# Table of formation energy, density and Debye temperature for crystals that contain tin

For 9 crystals that contain tin, the formation energy, density and Debye temperature were calculated with WC using SIESTA 5.4.2, and the results are given below.

\begin{tabular}{lrrrr}
\hline
crystal & structure & formation energy (eV/atom) & density (g/cm³) & elastic Debye temperature (K) \\
\hline
Sn2SeS3 & R-3m & -0.4865 & 4.705 & 260.6 \\
SnPb3Te4 & Pm-3m & -0.3745 & 7.793 & 197.4 \\
CuPtSn2 & P-3m1 & -0.2733 & 10.525 & 227.0 \\
InAu2Sn & P-6m2 & -0.1417 & 11.622 & 131.9 \\
AuSn & NiAs type & -0.1257 & 11.388 & 145.5 \\
GeSn & zinc blende & 0.0224 & 5.436 & 253.7 \\
ZnSnSb2 & I-42d & 0.0609 & 5.564 & 211.9 \\
Si5Sn3 & P-43m & 0.1368 & 4.062 & 358.5 \\
Al3Sn & Cmmm & 0.1564 & 4.271 & 183.8 \\
\hline
\end{tabular}

The Debye temperature generally runs against the density: a higher density mostly comes with a lower Debye temperature. The tendency does not hold for CuPtSn2 and Al3Sn. With 10.525 g/cm³ against 4.271 g/cm³, CuPtSn2 leads in density, while its Debye temperature of 227.0 K is higher than the 183.8 K of Al3Sn. The Debye temperature ranges from 131.9 K for InAu2Sn to 358.5 K for Si5Sn3.